The table lists the minimum direct gap and formation energy of 7 crystals of space group P-62m. All values were calculated with PBE+D3 in CP2K.

| crystal | minimum direct gap (eV) | formation energy (eV/atom) |
|---|---|---|
| AlB5As6 | 0.531 | 0.4573 |
| AlB5P6 | 0.529 | 0.0628 |
| BaLiBi | 0.469 | −0.8427 |
| K5AgSe3 | 1.127 | −0.8693 |
| K5NaSe3 | 1.116 | −0.9814 |
| K5LiSe3 | 1.374 | −1.0471 |
| AlB5N6 | 3.408 | −1.1222 |

Of all entries, AlB5As6 had the highest formation energy, at 0.4573 eV/atom, and AlB5N6 the lowest, at −1.1222 eV/atom. A higher formation energy tended to go with a smaller minimum direct gap in this table. An example that did not follow was AlB5As6 against BaLiBi. The formation energy was 0.4573 eV/atom for AlB5As6 and −0.8427 eV/atom for BaLiBi, yet the minimum direct gap of AlB5As6 (0.531 eV) was larger than that of BaLiBi (0.469 eV).